### Films with (100) faces: ionisation energy and minimum direct gap

For 11 films with (100) faces the table gives ionisation energy and minimum direct gap. The numbers were calculated with HSE06@PBE, run in GPAW. We used structures already relaxed with PBE and did not relax them again.

```
crystal	crystal structure	film	ionisation energy (eV)	minimum direct gap (eV)
In2Se3(100)	Imm2	4.2 Å	6.5	2.66
SiGeO4(100)	P2_1	4.4 Å	9.7	6.23
Al3Ga2As3P2(100)	Imm2	4.0 Å	6.1	2.62
AlGaS3(100)	C2/m	7.6 Å	6.7	2.35
SrZnPF(100)	–	8 Å, Zn at the surface	4.4	2.00
Zn2CdS3(100)	I-4m2	5.9 Å	6.6	2.99
SiO2(100)	rutile	16.9 Å	9.9	6.52
ZrHfO4(100)	P2_1	15.3 Å	8.4	5.37
Al5As2P3(100)	Imm2	5.9 Å	5.9	1.19
Li3PSe2S2(100)	P-42_1m	15.4 Å	6.6	2.89
Mg4ZnS5(100)	C2/m	10.6 Å	5.7	2.27
```

Crystals with a higher ionisation energy tend to have a larger minimum direct gap as well, though not in every case. AlGaS3(100) breaks this: its ionisation energy is higher than that of In2Se3(100), 6.7 eV against 6.5 eV, yet its minimum direct gap is smaller, 2.35 eV against 2.66 eV. SiO2(100) has the largest minimum direct gap in the table, 6.52 eV, while Al5As2P3(100) has the smallest, 1.19 eV. Split the table: the 3 crystals that contain oxygen average 6.04 eV in minimum direct gap, the remaining ones 2.37 eV.